## Crystals of three elements: calculated formation energy and density of states near the Fermi level

Table 1 gives calculated values of formation energy and density of states near the Fermi level for 9 crystals of three elements. The calculations used PBE and were run in Quantum ESPRESSO. Unlike the other columns, the mean atomic mass comes from the formula alone.

```
crystal	structure	mean atomic mass (u)	formation energy (eV/atom)	DOS within 0.2 eV of the Fermi level (states/eV per atom)
GaIn3Bi4	P-43m	156.26	0.0124	0.1
Li2AuF3	I4/mmm	44.64	-1.8598	0.1
Zr2NiPt	P2_1/m	109.06	-0.7625	0.6
ZrAgS2	R3m	65.80	-0.9705	0.4
CsAgF3	I4/mcm	59.55	-1.8764	0.2
YNi2Si2	I4/mmm	52.49	-0.8501	0.6
Zn5NiCu4	P4/mmm	63.98	-0.1145	0.3
LiIn4Cu	I422	88.29	-0.0744	0.4
Al2CuAu	P2/m	78.62	-0.1988	0.3
```

Across the table, the formation energy is highest for GaIn3Bi4 and lowest for CsAgF3. The two values are 0.0124 eV/atom and -1.8764 eV/atom. In most cases, a higher formation energy goes with a higher mean atomic mass. One exception concerns Zn5NiCu4 and Zr2NiPt. Of the two, Zn5NiCu4 has the higher formation energy, at -0.1145 eV/atom compared with -0.7625 eV/atom. Its mean atomic mass of 63.98 u is nevertheless lower than the 109.06 u found for Zr2NiPt.